Crystals of space group R-3m: mean nearest-neighbour distance and density

Using MACE and MACE-MPA-0, I worked out the mean nearest-neighbour distance and density of 12 crystals of space group R-3m. The results are gathered in the table. I include the mean atomic mass for reference. It depends only on the formula.

```
crystal    mean nearest-neighbour distance (Å)  density (g/cm³)  mean atomic mass (u)
NaLaO2                                   2.502             4.86                 48.47
TiTaNb2N4                                2.161             9.19                 58.83
KLuF4                                    2.274             5.08                 48.34
ZrHfS4                                   2.582             6.00                 66.33
Al4NiHg                                  2.452             5.74                 61.20
CrAl2B6                                  1.885             3.90                 18.98
Zr2HfTiO8                                2.155             6.88                 44.73
Pd6GeBi                                  2.649            11.44                115.02
MgSiP2                                   2.491             2.86                 28.58
LiGa4Fe6                                 2.468             7.01                 56.45
SrHgO2                                   2.142             6.26                 80.05
Al2RuB6                                  1.917             4.81                 24.43
```

Of all the crystals in the table, Pd6GeBi has the highest density, 11.44 g/cm³. The lowest density, 2.86 g/cm³, belongs to MgSiP2. The density and the mean atomic mass largely move in step: the higher the one, the higher the other, as a rule. The tendency does not hold for TiTaNb2N4 compared with SrHgO2. Although the density of TiTaNb2N4 is higher (9.19 g/cm³ against 6.26 g/cm³), its mean atomic mass, 58.83 u, is lower than the 80.05 u of SrHgO2. I find the comparison between SrHgO2 and TiTaNb2N4 instructive. SrHgO2 has the heavier atoms, but each takes up 21.2 Å³, against 10.6 Å³ in TiTaNb2N4. Since density is the mean atomic mass divided by the volume per atom, that larger volume is what makes SrHgO2 the less dense crystal. Zr2HfTiO8 and Al4NiHg also go against the trend. With 6.88 g/cm³, the density of Zr2HfTiO8 is higher than the 5.74 g/cm³ of Al4NiHg, but its mean atomic mass is lower, at 44.73 u compared with 61.20 u. Why is Al4NiHg less dense than Zr2HfTiO8 when its atoms weigh more? They are spread out more, at 17.7 Å³ per atom compared with 10.8 Å³. Density is simply the mean atomic mass divided by the volume per atom, and here the volume wins.